You'll find 8 crystals of space group Fm-3m listed below together with their volume per atom, entropy at 298 K and linear thermal expansion coefficient at 300 K, each calculated with PBEsol using VASP.

| crystal | volume per atom (Å³) | entropy at 298 K (J/(K·mol of atoms)) | linear thermal expansion at 300 K (×10⁻⁶/K) |
|---|---|---|---|
| La6AlInN2 | 25.69 | 40 | 7.75 |
| Sr6BiSbN2 | 27.49 | 40 | 13.29 |
| NaLi3 | 24.20 | 33 | 44.28 |
| TaV3 | 14.19 | 33 | 8.10 |
| VW3 | 15.01 | 30 | 4.68 |
| TaMo3 | 15.82 | 29 | 4.93 |
| V3Cr | 12.40 | 27 | 7.62 |
| Ba2NbAlO6 | 12.48 | 20 | 8.58 |

Of all the crystals here, Sr6BiSbN2 has the largest volume per atom (27.49 Å³) and V3Cr the smallest (12.40 Å³). Broadly, the higher the entropy at 298 K, the larger the volume per atom, though the rule is not strict. There are exceptions, such as TaV3 compared with TaMo3. The entropy at 298 K is higher for TaV3, at 33 J/(K·mol of atoms) rather than 29 J/(K·mol of atoms), and yet the volume per atom is smaller, at 14.19 Å³ rather than 15.82 Å³. If you take the 3 crystals that contain vanadium, their mean volume per atom comes to 13.87 Å³, against 21.14 Å³ for the remainder. The calculations don't establish that all of these crystals can be made. Some are purely hypothetical.